The workflow computed lattice parameter a and minimum direct gap for 7 crystals of space group R3m that contain selenium. It used PBE as the method and ABINIT as the program. The results are collected in the following table. Whether each crystal can be made is not determined by calculations of this kind. Some are known only on paper.

| crystal | a (Å) | minimum direct gap (eV) |
|---|---|---|
| MgHgTeSe | 4.4964 | 0.202 |
| Zn2TeSe | 4.2235 | 0.465 |
| ZnCdSe2 | 4.2097 | 0.603 |
| NaBiSeS | 4.1505 | 1.480 |
| NaSbSeS | 4.0701 | 1.143 |
| NaAsSeS | 3.8585 | 1.571 |
| NaPSeS | 3.7281 | 1.166 |

The lattice parameter a is largest for MgHgTeSe (4.4964 Å) and smallest for NaPSeS (3.7281 Å). The lattice parameter a and the minimum direct gap mostly move in opposite directions. Where the lattice parameter a is larger, the minimum direct gap is usually smaller. Compare NaBiSeS with NaSbSeS. The lattice parameter a is 4.1505 Å for NaBiSeS and 4.0701 Å for NaSbSeS, so it is larger for NaBiSeS. The minimum direct gap is 1.480 eV for NaBiSeS and 1.143 eV for NaSbSeS, which is larger for NaBiSeS. The series NaPSeS 3.7281 Å, NaAsSeS 3.8585 Å, NaSbSeS 4.0701 Å, NaBiSeS 4.1505 Å replaces one element by the next one down its group. Each step raises the lattice parameter a.